Results for sheets that contain selenium: electron affinity and band gap

For 12 sheets that contain selenium, the electron affinity and band gap were calculated with HSE06@PBE, using GPAW. The values are collected below. Before these calculations, the structures had been relaxed with r2SCAN+D3(BJ).

| crystal | form | electron affinity (eV) | band gap (eV) |
|---|---|---|---|
| AgBiP2Se6 | 2 layers | 3.72 | 2.31 |
| Nb2SeS3Br4 | 2 layers | 3.66 | 2.16 |
| Ga3InSe4 | 2 layers | 3.91 | 2.06 |
| NbSeSBr2 | 2 layers | 3.86 | 1.91 |
| Ga2In4TeSe5 | single layer | 4.10 | 1.83 |
| PtSnSe2S2 | 3 layers | 4.62 | 1.60 |
| ZrHf2Se5S | 2 layers | 4.67 | 1.42 |
| HfSe2 | 2 layers | 4.63 | 1.35 |
| ZrHfSe3S | 2 layers | 4.80 | 1.34 |
| SnSe2 | 4 layers | 5.11 | 1.30 |
| Bi2TeSe2 | 2 layers | 4.59 | 1.30 |
| ZrHf3Se8 | 2 layers | 4.69 | 1.30 |

Crystals with a larger electron affinity mostly have a smaller band gap, though not in every case. One case against the tendency: ZrHf2Se5S has an electron affinity of 4.67 eV and Bi2TeSe2 one of 4.59 eV, but the band gap of ZrHf2Se5S (1.42 eV) is larger than that of Bi2TeSe2 (1.30 eV). Averaged over the 4 crystals that contain hafnium, the electron affinity is 4.70 eV. Over the rest it is 4.20 eV.